### Mean nearest-neighbour distance and surface energy of films with (110) faces

Listed below are the mean nearest-neighbour distance and surface energy of 15 films with (110) faces, as calculated with SevenNet-l3i5 in SevenNet.

```
crystal        crystal structure    film  mean nearest-neighbour distance (Å)  surface energy (J/m²)
NiPdSi2(110)                Pmm2   4.6 Å                                2.342                    0.9
LaSO(110)                   Cmce  10.7 Å                                2.223                    0.8
TiCo2Sn(110)             Heusler   8.6 Å                                2.533                    1.3
MgGaIn2(110)               I-4m2   8.8 Å                                3.083                    0.4
Ta3Co2Mo(110)               Fmm2   4.2 Å                                2.439                    2.1
LiPd2Bi(110)             Heusler   6.8 Å                                2.629                    0.5
NbAlRu2(110)             Heusler   8.6 Å                                2.609                    2.3
NiRu(110)                 P4/mmm   9.1 Å                                2.572                    2.2
Li2GeO3(110)              Cmc2_1   9.5 Å                                1.801                    0.9
CaLi2Si(110)              P4/mmm  10.0 Å                                2.658                    0.3
BN(110)              zinc blende   5.1 Å                                1.482                    2.2
AlGaCo2(110)              P4/mmm  10.1 Å                                2.452                    1.6
GaInP2(110)                I-42d   8.0 Å                                2.407                    0.6
NiCu2(110)              fluorite  11.3 Å                                2.366                    1.2
V2FeRu(110)               P4/mmm   8.3 Å                                2.458                    2.1
```

In this table, surface energy and mean nearest-neighbour distance show no clear relation. Averaged over the 3 crystals that contain ruthenium, the surface energy is 2.2 J/m², against 1.1 J/m² for the rest. At the top end of the surface energy range stands NbAlRu2(110) with 2.3 J/m². The bottom end is CaLi2Si(110) with 0.3 J/m².